Calculated density, formation energy, volume per atom and lattice parameter b for crystals of space group Pm that contain tin

Using SIESTA and vdW-DF-cx, the density, formation energy, volume per atom and lattice parameter b were calculated for 6 crystals of space group Pm that contain tin, as listed in the table below. Calculations of this type leave open whether every one of these crystals can be made, and some have only ever existed on paper.

| crystal | density (g/cm³) | formation energy (eV/atom) | volume per atom (Å³) | b (Å) |
|---|---|---|---|---|
| Sn4Te5S3 | 5.856 | -0.25 | 28.57 | 3.9919 |
| Sn4Se3S | 5.875 | -0.57 | 26.28 | 4.1754 |
| InAg9AuSn | 10.798 | -0.03 | 17.96 | 4.1266 |
| AgAuPdSn | 12.323 | -0.20 | 17.85 | 4.6827 |
| CuAgPdSn | 10.095 | -0.14 | 16.31 | 4.5407 |
| CoAgPdSn | 10.277 | 0.01 | 15.83 | 4.5602 |

The lattice parameter b ranges from 3.9919 Å for Sn4Te5S3 up to 4.6827 Å for AgAuPdSn. A larger volume per atom tends to come with a smaller lattice parameter b in this table.

Sn4Se3S does not fit this tendency. Its volume per atom is larger than that of InAg9AuSn (26.28 Å³ against 17.96 Å³), yet its lattice parameter b is larger (4.1754 Å against 4.1266 Å). The 3 crystals that contain palladium have a mean lattice parameter b of 4.5945 Å, the others one of 4.0980 Å.